## Crystals of space group I-4m2 that contain oxygen: degree of spin polarisation near the Fermi level, maximum atomic spin moment and density of states near the Fermi level

Below are PBE results for 7 crystals of space group I-4m2 that contain oxygen. The calculations were run in CP2K and give the degree of spin polarisation near the Fermi level, maximum atomic spin moment and density of states near the Fermi level of each crystal.

\begin{tabular}{lrrr}
\hline
crystal & degree of spin polarisation (\%) & max. spin moment of an atom (μB) & DOS within 0.2 eV of the Fermi level (states/eV per atom) \\
\hline
NbMnO4 & 81.2 & 3.9 & 0.2 \\
Li2MnFeO4 & 40.3 & 4.0 & 0.3 \\
VWO4 & 79.9 & 2.4 & 0.5 \\
CdCo2O3 & 91.0 & 2.7 & 0.5 \\
TiNbO4 & 75.9 & 0.5 & 0.6 \\
HfVO4 & 99.8 & 1.2 & 0.6 \\
TiTaO4 & 89.6 & 0.8 & 0.7 \\
\hline
\end{tabular}

Of all crystals listed, Li2MnFeO4 has the largest maximum atomic spin moment (4.0 μB). TiNbO4 has the smallest maximum atomic spin moment (0.5 μB). Maximum atomic spin moment and density of states near the Fermi level tend to move in opposite directions. Where the maximum atomic spin moment is larger, the density of states near the Fermi level is usually lower. An example against the trend is Li2MnFeO4. Its maximum atomic spin moment of 4.0 μB exceeds the 3.9 μB of NbMnO4. Its density of states near the Fermi level of 0.3 states/eV per atom is nonetheless higher than that of NbMnO4, which is 0.2 states/eV per atom.